The table covers 14 crystals that contain antimony. Its columns give the density, Young's modulus, mean nearest-neighbour distance and bulk modulus. Every value comes from a calculation with PBE in the unnamed code.

| crystal | structure | density (g/cm³) | Young's modulus (GPa) | mean nearest-neighbour distance (Å) | bulk modulus (GPa) |
|---|---|---|---|---|---|
| Sb2Te2S | P2_1/m | 5.34 | 19 | 2.7732 | 12 |
| KBa4Sb3O | I4/mcm | 4.82 | 41 | 2.8772 | 25 |
| BaMnBiSb | I4/mmm | 6.85 | 57 | 3.0934 | 36 |
| NaSc3HgSb3As | R3m | 4.59 | 29 | 2.7824 | 38 |
| Ca3Al2GaSb | Imm2 | 3.21 | 66 | 2.8682 | 41 |
| Ga3In2Sb5 | C2 | 5.36 | 61 | 2.7297 | 41 |
| Sr2SnSbP2 | P4mm | 4.54 | 57 | 2.6765 | 43 |
| In2SbP | P-4m2 | 5.09 | 60 | 2.6841 | 46 |
| TiAl2GaSb4 | P-4m2 | 4.47 | 43 | 2.7024 | 47 |
| Al3In3Sb2As3P | P31m | 4.58 | 73 | 2.5398 | 53 |
| InBSb2 | P-4m2 | 5.79 | 67 | 2.4979 | 55 |
| AlGa2SbAs2 | Pm | 4.72 | 87 | 2.5141 | 55 |
| Al5Sb2As2P | Cm | 3.66 | 90 | 2.4903 | 61 |
| NbSbO4 | Pnna | 5.40 | 59 | 1.9481 | 72 |

The table shows no clear relation between the Young's modulus and the density. Compare Ca3Al2GaSb and InBSb2. Their Young's modulus is close, at 66 GPa and 67 GPa. Their density is far apart, at 3.21 g/cm³ and 5.79 g/cm³.